## Table of layer spacing, minimum direct gap and energy above the bulk for sheets that contain sulfur

The table below gives the layer spacing, minimum direct gap and energy above the bulk of 8 sheets that contain sulfur, as calculated with r2SCAN+D3(BJ) in the unnamed code.

```
crystal	form	layer spacing (Å)	minimum direct gap (eV)	energy above the bulk (J/m²)
TiS3	3 layers	8.741	0.50	0.422
WMo2S6	3 layers	6.173	1.05	0.477
Hf3Se5S	3 layers	6.159	1.10	0.358
Sn4Se5S3	3 layers	6.156	1.15	0.324
SiSeS	2 layers	6.025	1.57	0.341
Ga2SeS	4 layers	7.837	1.76	0.263
GaInS2	2 layers	8.023	1.90	0.278
Ga4Se3S	2 layers	7.990	2.12	0.262
```

The energy above the bulk is highest for WMo2S6 (0.477 J/m²) and lowest for Ga4Se3S (0.262 J/m²). Where the energy above the bulk is higher, the minimum direct gap is mostly smaller. This does not hold for WMo2S6 and TiS3. The energy above the bulk of WMo2S6 is higher (0.477 J/m² against 0.422 J/m²), but its minimum direct gap is larger, at 1.05 eV against 0.50 eV. The mean energy above the bulk is 0.268 J/m² among the 3 crystals that contain gallium and 0.384 J/m² among the others.